# A table of density of states near the Fermi level, work function and surface energy for films with (0001) faces that contain silicon

I calculated the density of states near the Fermi level, work function and surface energy of 8 films with (0001) faces that contain silicon with PBE, using VASP 6.6.1, and the values are collected below.

| crystal | crystal structure | film | DOS within 0.2 eV of the Fermi level (states/eV per atom) | work function (eV) | surface energy (J/m²) |
|---|---|---|---|---|---|
| NbSi2(0001) | P6_422 | 6.6 Å | 0.95 | 4.071 | 2.26 |
| GaMoSi(0001) | P3_212 | 11.0 Å | 0.68 | 4.112 | 1.96 |
| VSi2(0001) | P6_222 | 6.4 Å | 1.11 | 4.197 | 2.15 |
| TaSiGe(0001) | P3_212 | 13.4 Å | 0.63 | 4.314 | 1.98 |
| Pt2Si3(0001) | P6_3/mmc | 18.1 Å | 0.32 | 4.324 | 1.11 |
| TaSi2(0001) | P6_222 | 4.4 Å | 0.60 | 4.348 | 2.15 |
| AlCo2Si2(0001) | P-3m1 | 18.5 Å | 0.28 | 4.907 | 1.60 |
| ZnIr2Si2(0001) | P-3m1 | 11.0 Å | 0.30 | 5.059 | 1.30 |

At the top of the range in density of states near the Fermi level is VSi2(0001) with 1.11 states/eV per atom, at the bottom AlCo2Si2(0001) with 0.28 states/eV per atom. As a tendency, the crystals whose density of states near the Fermi level is higher have a smaller work function. One exception is VSi2(0001): its density of states near the Fermi level is higher than that of NbSi2(0001) (1.11 states/eV per atom against 0.95 states/eV per atom), yet its work function is larger (4.197 eV against 4.071 eV).